# Results for point defects in crystals that contain magnesium, outward shift of the neighbours, defect formation energy and maximum shift of a host atom

Below you'll find outward shift of the neighbours, defect formation energy and maximum shift of a host atom of 10 point defects in crystals that contain magnesium, as calculated with SevenNet-l3i5 in SevenNet.

| crystal | crystal structure | defect | mean outward shift of neighbours (Å) | defect formation energy (eV) | max. shift of a host atom (Å) |
|---|---|---|---|---|---|
| Mg2ZnCdO4 | Pm | Mg vacancy (site 2 of 2), cell of 31 atoms | 0.3 | 7.827 | 0.58 |
| MgSiO3 | R32 | Mg vacancy, cell of 39 atoms | 0.1 | 7.235 | 0.35 |
| Mg4HfTiO8 | C2/m | O vacancy (next to 1 Hf and 3 Mg), cell of 27 atoms | 0.0 | 7.082 | 0.13 |
| MgF2 | Imma | F vacancy (3-fold site), cell of 23 atoms | 0.2 | 6.518 | 0.34 |
| RbMgF3 | P6_3/mmc | Rb vacancy (site 1 of 2), cell of 29 atoms | 0.0 | 5.412 | 0.11 |
| MgZn2O3 | P3m1 | Zn vacancy (site 2 of 4), cell of 35 atoms | 0.4 | 5.271 | 0.38 |
| MgCdS2 | P3m1 | Cd vacancy, cell of 35 atoms | -0.1 | 3.185 | 0.28 |
| MgPbTeSe | R3m | Se vacancy, cell of 27 atoms | 0.4 | 2.103 | 0.39 |
| CaMgSi | Pnma | Si vacancy, cell of 23 atoms | 0.1 | 1.575 | 0.13 |
| MgCu2 | cubic Laves | Mg-on-Cu antisite, cell of 24 atoms | 0.0 | 0.634 | 0.07 |

Crystals with a larger outward shift of the neighbours mostly have a larger maximum shift of a host atom as well, though not in every case. Not every crystal follows the trend. For the Rb vacancy in RbMgF3 the outward shift of the neighbours is 0.0 Å, larger than the -0.1 Å of the Cd vacancy in MgCdS2, and still its maximum shift of a host atom (0.11 Å) is smaller than that of the Cd vacancy in MgCdS2 (0.28 Å).

Defect energies are for the neutral state, taking the pure elements as the source and sink of atoms.